Calculated formation energy and volume per atom for 9 crystals of three elements. Method MACE-MPA-0, program MACE. Mean atomic mass is not a calculated result. It follows from the formula.

| crystal | structure | mean atomic mass (u) | formation energy (eV/atom) | volume per atom (Å³) |
|---|---|---|---|---|
| EuZn2P2 | P-3m1 | 69 | -0.748 | 19.832 |
| Al6Cu5Ir | Pmmm | 56 | -0.312 | 13.258 |
| AlBP2 | P3m1 | 25 | -0.183 | 15.945 |
| MgCd2Se3 | I-4m2 | 81 | -0.839 | 29.188 |
| LaAlGe | I4_1md | 80 | -0.721 | 23.625 |
| AlBN2 | Pmc2_1 | 16 | -1.097 | 8.071 |
| HfGeO4 | I4_1/a | 53 | -2.775 | 10.552 |
| K5AuSb2 | R-3m | 79 | -0.482 | 37.001 |
| Mn2HgS3 | P3m1 | 68 | -0.396 | 24.048 |

Crystals with a larger volume per atom mostly have a higher mean atomic mass as well. AlBP2 vs Al6Cu5Ir: the volume per atom of AlBP2 is larger (15.945 Å³ vs 13.258 Å³), its mean atomic mass lower (25 u vs 56 u). Contrary to the trend. The 4 crystals that contain aluminium average 15.225 Å³ in volume per atom. The others average 24.124 Å³. Range of volume per atom: from 8.071 Å³ for AlBN2 to 37.001 Å³ for K5AuSb2.